**Computed Young's modulus and longitudinal speed of sound: crystals of two elements**

The Young's modulus and longitudinal speed of sound shown here for 19 crystals of two elements are calculated values. Quantum ESPRESSO was used, with PBEsol as the method.

| crystal | Young's modulus (GPa) | longitudinal speed of sound (km/s) |
|---|---|---|
| CsF (zinc blende) | 6.6 | 2.34 |
| Rb2S (antifluorite) | 21.2 | 3.11 |
| PdSe (P4_2/mmc) | 31.2 | 3.70 |
| ScBi (rock salt) | 86.6 | 3.70 |
| CoBi (NiAs type) | 153.5 | 4.06 |
| SiSn (R-3m) | 53.8 | 4.20 |
| Al2Cd (CdI2 type) | 43.1 | 4.27 |
| CdO (zinc blende) | 44.1 | 4.39 |
| Ca2Sn (antifluorite) | 52.9 | 4.40 |
| CaCl2 (Pbcn) | 28.6 | 4.43 |
| KH (rock salt) | 27.5 | 4.46 |
| ZrOs2 (P6_3/mmc) | 263.5 | 5.11 |
| PtRh (P4/mmm) | 332.2 | 5.17 |
| CuRh (P4/mmm) | 179.3 | 5.33 |
| Li3As (P6_3/mmc) | 73.1 | 5.56 |
| FeCo (CsCl type) | 271.9 | 6.45 |
| Mo3Si (Pm-3n) | 359.0 | 7.06 |
| MoSi2 (P6_222) | 387.2 | 8.27 |
| B6Sb (R-3m) | 323.9 | 8.99 |

Of all crystals in the table, CsF has the lowest longitudinal speed of sound (2.34 km/s) and B6Sb the highest (8.99 km/s). A tendency can be seen for the longitudinal speed of sound to be higher in crystals whose Young's modulus is higher. ScBi and KH go against this. Although the Young's modulus of ScBi (86.6 GPa) is higher than that of KH (27.5 GPa), a lower longitudinal speed of sound is obtained for ScBi: 3.70 km/s against 4.46 km/s.